# Results for crystals that contain calcium, effective electron mass and band gap

This log entry collects the effective electron mass and band gap of 6 crystals that contain calcium, calculated at the vdW-DF-C09 level in SIESTA 5.4.2. Before these calculations, all crystal structures had been relaxed with r2SCAN. The mean atomic mass follows from the formula alone and is not an output of the runs.

| crystal | structure | mean atomic mass (u) | electron mass (mₑ) | band gap (eV) |
|---|---|---|---|---|
| Ba2CaTi3O9 | P-3m1 | 40 | 0.6 | 1.8 |
| BaCaSn2O6 | P4/mmm | 51 | 0.2 | 0.9 |
| CaZrAl2O6 | R32 | 28 | 1.4 | 3.7 |
| BaCaTi2O6 | Amm2 | 37 | 0.7 | 2.1 |
| CaSn2PbO6 | P4/mmm | 58 | 0.2 | 1.2 |
| BaCaHf2O6 | Amm2 | 63 | 0.6 | 3.6 |

Sorting by effective electron mass roughly sorts by band gap as well, with a larger effective electron mass usually meaning a larger band gap. Compared with BaCaHf2O6, BaCaTi2O6 has a larger effective electron mass, 0.7 mₑ against 0.6 mₑ, and nevertheless a smaller band gap, 2.1 eV against 3.6 eV. At the top of the range sits CaZrAl2O6, with a band gap of 3.7 eV. BaCaSn2O6 is at the bottom with 0.9 eV.